### Results for crystals that contain bismuth: effective hole mass, effective electron mass and band gap

Using the unnamed code with r2SCAN+rVV10, we computed the effective hole mass, effective electron mass and band gap of 15 crystals that contain bismuth. The table gives the values.

| crystal | structure | hole mass (mₑ) | electron mass (mₑ) | band gap (eV) |
|---|---|---|---|---|
| SrBiSbO6 | P312 | 3.8 | 0.46 | 2.3 |
| LiBiTeO6 | Imma | 3.0 | 0.37 | 0.8 |
| LiMoBiO6 | Imma | 3.0 | 1.00 | 1.9 |
| Sc2TaBiO8 | I-4 | 1.9 | 1.26 | 2.0 |
| AlGaBi2O6 | R3 | 1.9 | 0.45 | 3.5 |
| Cu2Bi2SeSO2 | P4mm | 0.6 | 0.26 | 0.7 |
| TaPb2BiO6 | Amm2 | 0.6 | 0.53 | 1.8 |
| Al2Bi2Te3S3 | Pm | 0.5 | 0.26 | 0.7 |
| Sr2Ca2BiSbO | I4mm | 0.3 | 0.20 | 1.1 |
| GeBi3SbSe7 | P3m1 | 0.3 | 0.17 | 0.5 |
| GeBiSb3Se7 | P3m1 | 0.2 | 0.15 | 0.3 |
| Bi2Te3 | R-3m | 0.2 | 0.12 | 0.7 |
| GeBi3SbTe7 | P3m1 | 0.1 | 0.16 | 0.7 |
| SnBiSbTe4 | R3m | 0.1 | 0.17 | 0.5 |
| GeBiSbTe4 | R-3m | 0.1 | 0.13 | 0.6 |

The band gap ranged from 0.3 eV for GeBiSb3Se7 to 3.5 eV for AlGaBi2O6. Crystals with a larger effective electron mass mostly had a larger band gap as well, though not in every case.

Comparing GeBi3SbSe7 with Bi2Te3 gave an exception. GeBi3SbSe7 had a larger effective electron mass, 0.17 mₑ against 0.12 mₑ, and still a band gap that was smaller, 0.5 eV against 0.7 eV. We saw the same kind of deviation for LiMoBiO6 and AlGaBi2O6. Here LiMoBiO6 showed the larger effective electron mass (1.00 mₑ, compared with 0.45 mₑ for AlGaBi2O6), but the band gap computed for LiMoBiO6, 1.9 eV, was smaller than the 3.5 eV computed for AlGaBi2O6. We split the table into the 8 crystals that contain oxygen and the rest. Their mean band gaps were 1.8 eV and 0.6 eV.